Calculated distance to the site's neighbours and density of states near the Fermi level of 14 point defects in crystals that contain platinum (PBEsol, VASP).

```json
[
  {"crystal": "Pt2Bi3", "crystal structure": "P6_3/mmc", "defect": "16.7% Pb", "mean distance to neighbours (Å)": 2.8372, "DOS within 0.4 eV of the Fermi level (states/eV per atom)": 0.503},
  {"crystal": "In7Pt3", "crystal structure": "Im-3m", "defect": "3.57% Ga", "mean distance to neighbours (Å)": 2.8239, "DOS within 0.4 eV of the Fermi level (states/eV per atom)": 0.270},
  {"crystal": "Ag2Pt3", "crystal structure": "C2/m", "defect": "8.33% Cd", "mean distance to neighbours (Å)": 2.8215, "DOS within 0.4 eV of the Fermi level (states/eV per atom)": 0.847},
  {"crystal": "VPt3", "crystal structure": "Cu3Au type", "defect": "12.5% Ti", "mean distance to neighbours (Å)": 2.7427, "DOS within 0.4 eV of the Fermi level (states/eV per atom)": 0.986},
  {"crystal": "Al3Cu3AgPt5", "crystal structure": "P2/m", "defect": "10% Au", "mean distance to neighbours (Å)": 2.7330, "DOS within 0.4 eV of the Fermi level (states/eV per atom)": 0.251},
  {"crystal": "CoPtSi2", "crystal structure": "Pmc2_1", "defect": "12.5% Au", "mean distance to neighbours (Å)": 2.6520, "DOS within 0.4 eV of the Fermi level (states/eV per atom)": 0.256},
  {"crystal": "PtSi", "crystal structure": "Pnma", "defect": "12.5% Ge", "mean distance to neighbours (Å)": 2.6513, "DOS within 0.4 eV of the Fermi level (states/eV per atom)": 0.249},
  {"crystal": "PdPt3Si2Ge2", "crystal structure": "Pm", "defect": "25% Ga", "mean distance to neighbours (Å)": 2.6386, "DOS within 0.4 eV of the Fermi level (states/eV per atom)": 0.238},
  {"crystal": "FeCoNiPt", "crystal structure": "Pmmm", "defect": "25% Pd", "mean distance to neighbours (Å)": 2.6266, "DOS within 0.4 eV of the Fermi level (states/eV per atom)": 0.829},
  {"crystal": "Cu3Pt", "crystal structure": "Cu3Au type", "defect": "Au-doped, cell of 32 atoms", "mean distance to neighbours (Å)": 2.6148, "DOS within 0.4 eV of the Fermi level (states/eV per atom)": 0.413},
  {"crystal": "Pt8Si3Ge", "crystal structure": "C2/m", "defect": "16.7% Ga", "mean distance to neighbours (Å)": 2.5146, "DOS within 0.4 eV of the Fermi level (states/eV per atom)": 0.287},
  {"crystal": "Co2NiPtSi4", "crystal structure": "Pm", "defect": "12.5% Al", "mean distance to neighbours (Å)": 2.5059, "DOS within 0.4 eV of the Fermi level (states/eV per atom)": 0.347},
  {"crystal": "PtSeS", "crystal structure": "–", "defect": "8.33% As, sheet", "mean distance to neighbours (Å)": 2.4431, "DOS within 0.4 eV of the Fermi level (states/eV per atom)": 0.299},
  {"crystal": "CoPtSi4", "crystal structure": "P4/mmm", "defect": "Fe-doped, cell of 24 atoms", "mean distance to neighbours (Å)": 2.2996, "DOS within 0.4 eV of the Fermi level (states/eV per atom)": 0.259}
]
```

The highest density of states near the Fermi level belongs to VPt3 with 12.5% Ti, at 0.986 states/eV per atom. The lowest density of states near the Fermi level belongs to PdPt3Si2Ge2 with 25% Ga, at 0.238 states/eV per atom. Distance to the site's neighbours and density of states near the Fermi level show no clear relation in this table. Averaged over the 6 crystals that contain silicon, the density of states near the Fermi level is 0.273 states/eV per atom. Over the others it is 0.550 states/eV per atom.